Density and Poisson's ratio of crystals that contain cobalt

Below are 12 crystals that contain cobalt. Their density and Poisson's ratio come from calculations with MACE-MPA-0 in MACE 0.3.16.

| crystal | density (g/cm³) | Poisson's ratio |
|---|---|---|
| CoAuSn (I4/mmm) | 11.8 | 0.3936 |
| Co3Ni4Sn4 (P3m1) | 9.2 | 0.3862 |
| Nb3Co2Cu (P4/mmm) | 8.7 | 0.3739 |
| Al2CoPd6 (Cm) | 9.5 | 0.3645 |
| YCoIr4 (Cmmm) | 15.2 | 0.3385 |
| CoPt (C2/m) | 15.6 | 0.3383 |
| Fe2Co2Pt (R3m) | 11.1 | 0.3350 |
| Al4CdCo (Pmma) | 4.7 | 0.3279 |
| Al4CoNiPt2 (Pm) | 9.5 | 0.3256 |
| CoCuPd (P-3m1) | 9.7 | 0.3212 |
| ZnFe2Co4Si (P4/mmm) | 8.0 | 0.3206 |
| Co6Pd (C2/m) | 9.4 | 0.2865 |

Of all the crystals, CoAuSn has the highest Poisson's ratio (0.3936). Co6Pd has the lowest Poisson's ratio (0.2865). In this table, the density and the Poisson's ratio do not seem to be related. Al2CoPd6 and Co6Pd have almost the same density, 9.5 g/cm³ and 9.4 g/cm³. But their Poisson's ratio is clearly different: 0.3645 for Al2CoPd6 and 0.2865 for Co6Pd.